For 6 crystals of space group R3m that contain chlorine, the density, density of states near the Fermi level and lattice parameter c were calculated with PBE using GPAW, and the results are collected in the table below. No calculation was needed for the mean atomic mass, which is obtained from the formula.

```
crystal	density (g/cm³)	DOS within 0.2 eV of the Fermi level (states/eV per atom)	c (Å)	mean atomic mass (u)
K2MoBr3Cl3	3.1	0.628	17.753	58
BaHfCCl	7.2	0.368	22.702	91
Cu2BiCl	6.8	0.222	22.990	93
Hg2SbCl	6.4	0.189	21.600	140
Hg2AsCl	6.6	0.165	21.702	128
Hg2PCl	6.4	0.153	21.864	117
```

There is a general tendency for the density of states near the Fermi level to fall as the mean atomic mass rises: a higher mean atomic mass mostly goes with a lower density of states near the Fermi level. Compare Hg2SbCl with Hg2PCl: Hg2SbCl has the higher mean atomic mass (140 u against 117 u) but the higher density of states near the Fermi level (0.189 states/eV per atom against 0.153 states/eV per atom). The mean density of states near the Fermi level is 0.169 states/eV per atom among the 3 crystals that contain mercury and 0.406 states/eV per atom among the remainder. Of the crystals in the table, K2MoBr3Cl3 has the highest density of states near the Fermi level (0.628 states/eV per atom) and Hg2PCl the lowest density of states near the Fermi level (0.153 states/eV per atom). The density of states near the Fermi level increases steadily along the series Hg2PCl 0.153 states/eV per atom, Hg2AsCl 0.165 states/eV per atom, Hg2SbCl 0.189 states/eV per atom, in which a single element is replaced by the next one down its group.